**Crystals that contain hydrogen compared by net spin moments per atom**

The net spin moments per atom listed here for 6 crystals that contain hydrogen are calculated values (LDA, CP2K 2026.2). Geometries come from an earlier relaxation with PBE. The mean atomic mass is not a calculated result but follows from the formula.

```
crystal         net moment per atom (μB)  mean atomic mass (u)
MnHO2 (Pnma)                       0.000                  22.0
NiH2SO5 (C2/c)                     0.222                  19.2
Ni2H (R-3m)                        0.149                  39.5
FeHO2 (C2/c)                       0.000                  22.2
ZrCoH3 (Cmcm)                      0.097                  30.6
FeHO2 (Pnma)                       0.000                  22.2
```

The table shows no clear relation between mean atomic mass and net spin moment per atom.